The surface energy and work function shown here for 12 films that contain caesium are calculated values. GPAW 26.7.0 was used, with PBEsol as the method.

| crystal | crystal structure | film | surface energy (J/m²) | work function (eV) |
|---|---|---|---|---|
| Cs2IrCl6(111) | Fm-3m | 17.5 Å | 0.079 | 5.62 |
| CsO2(001) | I4/mmm | 17.9 Å | 0.117 | 4.17 |
| Cs2PdPt2Se4(110) | Fmmm | 11.4 Å | 0.815 | 4.07 |
| CsMn2P2(101) | I4/mmm | 7.3 Å | 0.975 | 3.81 |
| Cs2LiVS4(100) | Fddd | 4.4 Å | 0.856 | 3.74 |
| CsFe2As2(101) | I4/mmm | 7.2 Å | 0.890 | 3.59 |
| Cs2NbCuSe4(100) | Fddd | 4.3 Å | 0.871 | 3.56 |
| CsVBr3(11-20) | P6_3/mmc | 11.2 Å | 0.150 | 3.04 |
| CsC8(10-10) | P6/mmm | 8.6 Å | 2.693 | 2.90 |
| CsZrBr3(10-10) | P6_3/mmc | 6.9 Å | 0.102 | 2.58 |
| CsRb(010) | P2_1/m | 8.4 Å | 0.080 | 2.21 |
| CsMnP(100) | P4/nmm | 5.7 Å | 0.604 | 2.18 |

The surface energy cannot be told from the work function here, since no clear relation between the two is found. The largest work function in the table is found for Cs2IrCl6(111) (5.62 eV), the smallest for CsMnP(100) (2.18 eV).